The table lists the surface energy and ionisation energy of 10 films with (110) faces, all calculated with PBEsol in VASP 6.6.1.

| crystal | crystal structure | film | surface energy (J/m²) | ionisation energy (eV) |
|---|---|---|---|---|
| KNaSe(110) | half-Heusler | 7.7 Å | 0.254 | 3.970 |
| TiRuTe(110) | half-Heusler | 6.4 Å | 1.524 | 4.044 |
| TiRhAs(110) | half-Heusler | 10.3 Å | 1.942 | 4.180 |
| Ge2Sb2Te5(110) | P-1 | 10.1 Å | 0.238 | 4.697 |
| Mg4ZnO5(110) | I4/m | 14.2 Å | 1.715 | 4.772 |
| MgS(110) | rock salt | 20.1 Å | 1.030 | 5.061 |
| Ga2AsP(110) | I-42d | 9.8 Å | 0.799 | 5.109 |
| Li2S(110) | antifluorite | 4.0 Å | 0.536 | 5.234 |
| Cu2SiS3(110) | Cmc2_1 | 16.3 Å | 0.443 | 5.378 |
| LiAlF4(110) | P-43m | 8.8 Å | 0.293 | 9.647 |

Looking at surface energy, the range runs from 0.238 J/m² for Ge2Sb2Te5(110) up to 1.942 J/m² for TiRhAs(110). In this table, ionisation energy and surface energy show no clear relation. KNaSe(110) and TiRuTe(110) have nearly the same ionisation energy, 3.970 eV and 4.044 eV, but clearly different surface energies, 0.254 J/m² and 1.524 J/m².